### Crystals that contain tellurium: density, band gap and volume per atom

For 12 crystals that contain tellurium, the table reports the density, band gap and volume per atom. These are calculated values: VASP was used with SCAN+rVV10 throughout. The mean atomic mass needs no calculation. It is given by the formula of each crystal.

\begin{tabular}{lrrrrr}
\hline
crystal & structure & density (g/cm³) & band gap (eV) & mean atomic mass (u) & volume per atom (Å³) \\
\hline
BeTe & P-3m1 & 4.8 & 2.158 & 68.3 & 23.6 \\
Cd4TeS3 & P-43m & 5.1 & 1.058 & 84.2 & 27.2 \\
ZnAlSbTe & R3m & 5.0 & 1.434 & 85.4 & 28.6 \\
ScSiTe3 & P-31m & 5.0 & 0.807 & 91.2 & 30.6 \\
Mg2ZnCdTe4 & P3m1 & 4.7 & 1.455 & 92.1 & 32.3 \\
Cd4Te3S & P-43m & 5.6 & 0.861 & 108.1 & 31.9 \\
GaAgTe2 & I-42d & 6.0 & 0.481 & 108.2 & 29.9 \\
GaInGe2Te6 & P312 & 5.9 & 0.354 & 109.5 & 30.9 \\
Ga2Te5 & I4/m & 5.9 & 1.052 & 111.1 & 31.3 \\
Sb2Te3 & R-3m & 6.4 & 0.000 & 125.3 & 32.3 \\
Pt3Te4Se2 & R3 & 10.1 & 0.000 & 139.3 & 23.0 \\
PbTe & rock salt & 8.2 & 0.840 & 167.4 & 33.8 \\
\hline
\end{tabular}

Of all crystals in the table, Pt3Te4Se2 has the highest density (10.1 g/cm³) and Mg2ZnCdTe4 the lowest (4.7 g/cm³). Crystals with a higher density mostly have a higher mean atomic mass as well, though not in every case. Not every pair follows the trend. Cd4TeS3, whose density is higher than that of Mg2ZnCdTe4 (5.1 g/cm³ versus 4.7 g/cm³), has a mean atomic mass of 84.2 u, which is lower than the 92.1 u found for Mg2ZnCdTe4. The greater room taken up by the atoms of Mg2ZnCdTe4 accounts for its lower density. At 32.3 Å³ per atom against 27.2 Å³ for Cd4TeS3, this outweighs the effect of the heavier atoms in Mg2ZnCdTe4.